Tabulated are calculated density and volume per atom (PBE, the unnamed code) for 13 crystals of space group R-3c. The mean atomic mass requires no calculation beyond the formula.

| crystal | mean atomic mass (u) | density (g/cm³) | volume per atom (Å³) |
|---|---|---|---|
| Mg2H3 | 10 | 1.639 | 10.5 |
| Ga3N2 | 47 | 4.795 | 16.4 |
| Ge2S3 | 48 | 3.947 | 20.3 |
| Si3Se2 | 48 | 2.808 | 28.6 |
| In2P3 | 65 | 4.273 | 25.1 |
| CaPtS3 | 66 | 5.619 | 19.6 |
| K3Te2 | 74 | 2.954 | 41.9 |
| Ge3Se2 | 75 | 4.278 | 29.2 |
| In3As2 | 99 | 5.667 | 29.0 |
| Sn3Se2 | 103 | 5.976 | 28.6 |
| InRu3 | 105 | 10.939 | 15.9 |
| Sn2Sb3 | 121 | 5.722 | 35.0 |
| Bi2Br3 | 132 | 6.405 | 34.1 |

The density is highest for InRu3, at 10.939 g/cm³, and lowest for Mg2H3, at 1.639 g/cm³. Mean atomic mass and density tend to increase together across the table. An exception is K3Te2: its mean atomic mass is higher than that of Ga3N2 (74 u against 47 u), yet its density is lower (2.954 g/cm³ against 4.795 g/cm³). K3Te2 is less dense than Ga3N2 despite its heavier atoms, because they take up more room (41.9 Å³ against 16.4 Å³ per atom). Averaged over the 3 crystals that contain indium, the density is 6.960 g/cm³. The remaining crystals average 4.414 g/cm³.